## Results for crystals of space group P6_3/mcm: lattice parameter c, volume per atom and density

This table collects calculated values of lattice parameter c, volume per atom and density for 7 crystals of space group P6_3/mcm. The calculations used PBE+D3(BJ) as implemented in CP2K.

```
crystal  c (Å)  volume per atom (Å³)  density (g/cm³)
Ba3Ge    7.656                 56.31             3.57
Ba3C     7.312                 45.42             3.88
Ba3B     7.270                 47.89             3.66
La5Pb3   6.972                 34.49             7.92
La5Sn3   6.916                 33.78             6.46
La5Ge3   6.835                 30.05             6.30
La5Sb3   6.602                 32.24             6.82
```

Where the lattice parameter c is larger, the volume per atom is usually larger too. Compare Ba3C with Ba3B. The lattice parameter c is 7.312 Å for Ba3C and 7.270 Å for Ba3B. The volume per atom, however, is 45.42 Å³ for Ba3C and 47.89 Å³ for Ba3B, so it is smaller for Ba3C. For the 4 crystals that contain lanthanum, the mean volume per atom is 32.64 Å³. It is 49.87 Å³ for all other crystals.